Calculated mean nearest-neighbour distance and band gap for sheets that contain tin

GPAW 26.7.0 calculations at the PBEsol level provide the mean nearest-neighbour distance and band gap listed here for 8 sheets that contain tin.

| crystal | mean nearest-neighbour distance (Å) | band gap (eV) |
|---|---|---|
| TaSnSe4 | 2.606 | 0.000 |
| GeSnTeSeS2 | 2.555 | 0.000 |
| SnCl2 | 2.844 | 2.208 |
| NbSnSe4 | 2.609 | 0.000 |
| HfSnTeS3 | 2.568 | 0.000 |
| Sn4Te3SeS4 | 2.686 | 0.000 |
| ZnSnI6 | 2.818 | 0.917 |
| VSnSe4 | 2.525 | 0.000 |

Band gap and mean nearest-neighbour distance tend to rise together here: a larger mean nearest-neighbour distance mostly comes with a larger band gap. With 2.844 Å, SnCl2 has the largest mean nearest-neighbour distance listed, while VSnSe4 has the smallest at 2.525 Å.